## Maximum shift of a host atom, defect formation energy and maximum atomic spin moment of point defects in crystals that contain sulfur

For 11 point defects in crystals that contain sulfur, this entry gives maximum shift of a host atom, defect formation energy and maximum atomic spin moment as obtained from rev-vdW-DF2 calculations in VASP 6.6.1.

```
crystal    crystal structure                                                                      defect  max. shift of a host atom (Å)  defect formation energy (eV)  max. spin moment of an atom (μB)
W3MoSe4S4               Pmm2                    W-on-S antisite (next to 1 Mo and 2 W), cell of 24 atoms                           0.09                          6.33                             1.229
WMoSe2S2               P-6m2                                          W-on-Se antisite, cell of 24 atoms                           0.07                          5.68                             1.119
MoSeS                  P-6m2  Mo-on-S antisite, +2% biaxial strain in the (0001) plane, cell of 24 atoms                           0.09                          5.25                             1.667
WMo3Se4S4                 Pm                           Mo-on-Se antisite (site 2 of 4), cell of 24 atoms                           0.13                          4.82                             1.553
WMo2Se2S4               P3m1                          Mo-on-Se antisite (next to 3 Mo), cell of 36 atoms                           0.08                          4.62                             1.615
VMoSe2S2               P-6m2                                          Mo-on-S antisite, cell of 24 atoms                           0.30                          4.59                             0.001
Al4Se3S                   Cm                                          Al-on-S antisite, cell of 32 atoms                           0.59                          4.58                             0.059
TiSnSe2S2               P3m1                                 Se vacancy (next to 3 Ti), cell of 23 atoms                           0.26                          2.14                             0.521
TiMoTe2S2              P-6m2                                                 S vacancy, cell of 23 atoms                           1.41                          1.32                             0.001
CoSO                    P3m1                                                 S vacancy, cell of 26 atoms                           0.14                          0.84                             0.541
NiPS3                   C2/m                                                 P vacancy, cell of 29 atoms                           1.06                          0.66                             0.784
```

The maximum shift of a host atom and the defect formation energy mostly move in opposite directions in this table. The Al-on-S antisite in Al4Se3S runs against this tendency: its maximum shift of a host atom of 0.59 Å is larger than that of the S vacancy in CoSO (0.14 Å), yet its defect formation energy, 4.58 eV, is higher than the 0.84 eV of the S vacancy in CoSO. Each defect is neutral, and its energy assumes that atoms are exchanged with the pure elements.